## Work function and density of states near the Fermi level for a set of films with (001) faces

Below are the work function and density of states near the Fermi level of 8 films with (001) faces. All values come from calculations with rVV10 in Quantum ESPRESSO. The geometry of each crystal was taken from a previous relaxation with PBEsol.

```
crystal         crystal structure                    film  work function (eV)  DOS within 0.2 eV of the Fermi level (states/eV per atom)
HfN(001)                rock salt                  13.5 Å               2.719                                                      0.303
Pd3Bi2As4(001)                  –  9 Å, Bi at the surface               4.523                                                      0.508
ZrN(001)                rock salt                   6.8 Å               2.631                                                      0.362
IrSi(001)                    Pnma                  12.5 Å               4.952                                                      0.467
PdAs2(001)                      –  9 Å, As at the surface               4.980                                                      0.457
Hf2NbN3(001)                 Immm                  19.0 Å               3.991                                                      0.417
CaSi(001)                    Cmcm                  13.5 Å               3.442                                                      0.232
Ti3Sn(001)                   Cmcm                   9.4 Å               4.490                                                      1.377
```

The largest work function belongs to PdAs2(001), at 4.980 eV. The smallest work function belongs to ZrN(001), at 2.631 eV. The density of states near the Fermi level mostly follows the work function: crystals with a larger work function generally show a higher density of states near the Fermi level.

Compare PdAs2(001) with Ti3Sn(001): the work function is larger for PdAs2(001) (4.980 eV) than for Ti3Sn(001) (4.490 eV), while the density of states near the Fermi level of PdAs2(001) (0.457 states/eV per atom) is lower than that of Ti3Sn(001) (1.377 states/eV per atom). This is an exception to the tendency. CaSi(001) and ZrN(001) also go against the tendency. The work function of CaSi(001) is larger, 3.442 eV compared with 2.631 eV, but its density of states near the Fermi level is lower, with 0.232 states/eV per atom against 0.362 states/eV per atom for ZrN(001). Pd3Bi2As4(001) and Ti3Sn(001) have nearly the same work function (4.523 eV and 4.490 eV), but clearly different values of density of states near the Fermi level: 0.508 states/eV per atom and 1.377 states/eV per atom.